# Density and maximum atomic spin moment of crystals that contain gold

For 11 crystals that contain gold, the density and maximum atomic spin moment were calculated with PBE using the unnamed plane-wave code. The results are collected in the following table.

```json
[
  {"crystal": "KEuAl2Au2 (Cm)", "density (g/cm³)": 7.28, "max. spin moment of an atom (μB)": 6.77},
  {"crystal": "MnAuSb (I-4m2)", "density (g/cm³)": 9.28, "max. spin moment of an atom (μB)": 4.15},
  {"crystal": "NdAl4AuGe2 (R-3m)", "density (g/cm³)": 5.92, "max. spin moment of an atom (μB)": 3.36},
  {"crystal": "Mn2Au (I4/mmm)", "density (g/cm³)": 11.07, "max. spin moment of an atom (μB)": 3.35},
  {"crystal": "MnCr2AuO4 (C2/m)", "density (g/cm³)": 7.33, "max. spin moment of an atom (μB)": 3.32},
  {"crystal": "FeAuSO (Cmme)", "density (g/cm³)": 8.03, "max. spin moment of an atom (μB)": 3.27},
  {"crystal": "FeNi4Au2 (R-3m)", "density (g/cm³)": 12.09, "max. spin moment of an atom (μB)": 2.86},
  {"crystal": "Co2Au4Pd3Sb3 (P3m1)", "density (g/cm³)": 10.93, "max. spin moment of an atom (μB)": 2.04},
  {"crystal": "Co3Au (Cu3Au type)", "density (g/cm³)": 12.19, "max. spin moment of an atom (μB)": 1.80},
  {"crystal": "In6Co2CuAu3 (P2/m)", "density (g/cm³)": 9.70, "max. spin moment of an atom (μB)": 0.98},
  {"crystal": "Co2AuSn (P4/mmm)", "density (g/cm³)": 12.23, "max. spin moment of an atom (μB)": 0.72}
]
```

The maximum atomic spin moment and the density show a broad tendency to run in opposite directions. Crystals with a larger maximum atomic spin moment mostly have a lower density. A counterexample is provided by FeNi4Au2 and In6Co2CuAu3. The former has the larger maximum atomic spin moment, 2.86 μB as opposed to 0.98 μB, but the higher density, 12.09 g/cm³ as opposed to 9.70 g/cm³. The largest maximum atomic spin moment in the table belongs to KEuAl2Au2 (6.77 μB), whereas the smallest maximum atomic spin moment is found for Co2AuSn (0.72 μB).